The table below lists the minimum direct gaps of 8 crystals that contain germanium, calculated with PBE+D3(BJ) in CP2K. We should add that the mean atomic mass does not come from the calculations, since it is fixed by the chemical formula alone.

```
crystal    structure  mean atomic mass (u)  minimum direct gap (eV)
ZnAg2GeS4        I-4                    60                     0.93
Li2GePbS4        I-4                    53                     1.61
CaGeF4        P4/nmm                    31                     4.25
InCuGeSe4        I-4                    81                     0.50
GeO2          C222_1                    35                     3.21
Li2ZnGeO4       C2/m                    27                     2.65
SiGeN2           R3m                    32                     2.20
GeAsSe          Pnna                    76                     1.29
```

The table suggests that the mean atomic mass generally runs against the minimum direct gap: crystals whose minimum direct gap is larger mostly have a mean atomic mass that is lower. The tendency does not hold for CaGeF4 and Li2ZnGeO4. With a larger minimum direct gap (4.25 eV against 2.65 eV), CaGeF4 still has a higher mean atomic mass (31 u against 27 u).